### Crystals that contain silicon compared by formation energy and minimum optical phonon frequency

The table lists the formation energy and minimum optical phonon frequency of 8 crystals that contain silicon, all calculated with PET-OMat-S in UPET.

```
crystal      structure  formation energy (eV/atom)  min. optical phonon at Γ (cm⁻¹)
CoMoSi4           Cmmm                       -0.15                          -160.65
Ti4Si3Ge          Pmmm                       -0.51                           -69.15
Ti2Ni2Si3Ge         Pm                       -0.41                           -38.54
Pt3Ir5Si8           Cm                       -0.73                            29.62
NiPt5Si3          Amm2                       -0.60                            40.74
CaHfMn4Si4        C2/m                       -0.50                            93.28
HfCo2WSi2       Pmc2_1                       -0.64                           103.23
Ni3Mo3SiGe2        P-6                       -0.26                           112.53
```

The formation energy spans from Pt3Ir5Si8, at -0.73 eV/atom, to CoMoSi4, at -0.15 eV/atom. Plot formation energy against minimum optical phonon frequency for this set and you get a scatter without an obvious trend.

In this table, a negative phonon frequency stands for an imaginary one. An imaginary frequency means the structure is not stable in this form.